Computed mean nearest-neighbour distance and density of crystals of space group P-4m2

We ran PET-OMat-S+D3(BJ) calculations in UPET on 9 crystals of space group P-4m2, and the table shows the resulting mean nearest-neighbour distance and density. Unlike the other columns, the mean atomic mass comes straight from the formula rather than from the calculations.

| crystal | mean nearest-neighbour distance (Å) | mean atomic mass (u) | density (g/cm³) |
|---|---|---|---|
| Al2SbP | 2.464 | 52 | 3.53 |
| MgZnTe2 | 2.684 | 86 | 4.68 |
| MgHgS2 | 2.469 | 72 | 5.00 |
| Zn2TeS | 2.437 | 73 | 5.10 |
| ScNbO4 | 2.022 | 34 | 5.20 |
| Cd2TeSe | 2.708 | 108 | 5.66 |
| HfTi3O8 | 1.937 | 38 | 6.13 |
| ZnSnN2 | 2.058 | 53 | 6.48 |
| Hg2TeS | 2.656 | 140 | 7.66 |

Sorting the table by mean nearest-neighbour distance shows the mean atomic mass mostly rising with it, so crystals with a larger mean nearest-neighbour distance usually have a higher mean atomic mass. Al2SbP and Zn2TeS break the pattern: Al2SbP has the larger mean nearest-neighbour distance of the two (2.464 Å versus 2.437 Å), and still its mean atomic mass (52 u) is lower than that of Zn2TeS (73 u).

Cd2TeSe shows the largest mean nearest-neighbour distance in this set, 2.708 Å, and HfTi3O8 the smallest, 1.937 Å. MgZnTe2 and Hg2TeS have nearly the same mean nearest-neighbour distance, 2.684 Å and 2.656 Å, yet their mean atomic mass differs clearly, at 86 u and 140 u.